## Band gap and formation energy of crystals that contain magnesium: calculated values

Below are the band gap and formation energy of 11 crystals that contain magnesium, all calculated with LDA using CP2K.

| crystal | band gap (eV) | formation energy (eV/atom) |
|---|---|---|
| K2MgZnF6 (Fm-3m) | 5.55 | -3.1061 |
| Na2MgC2O6 (R-3) | 4.43 | -2.0915 |
| MgSiN2 (I-42d) | 3.51 | -1.4723 |
| Mg2TiSnO6 (R3) | 3.29 | -2.7321 |
| MgZn2CdS4 (Cm) | 1.78 | -0.9745 |
| MgCdSi2P4 (I-4) | 1.33 | -0.3063 |
| MgZn3O4 (R3m) | 1.01 | -1.9073 |
| MgCdO2 (P4/nmm) | 0.64 | -1.9306 |
| Mg8SiPb3 (Pm-3m) | 0.00 | -0.1230 |
| MgNiBi (half-Heusler) | 0.00 | -0.1403 |
| MgZnHg6Se2S6 (Cm) | 0.00 | -0.4501 |

Where the band gap is larger, the formation energy is mostly lower. MgZn2CdS4 does not follow this: its band gap is larger than that of MgCdO2 (1.78 eV against 0.64 eV), yet its formation energy is higher (-0.9745 eV/atom against -1.9306 eV/atom).

Whether each of these crystals can actually be made is not something these calculations show, and some exist only on paper.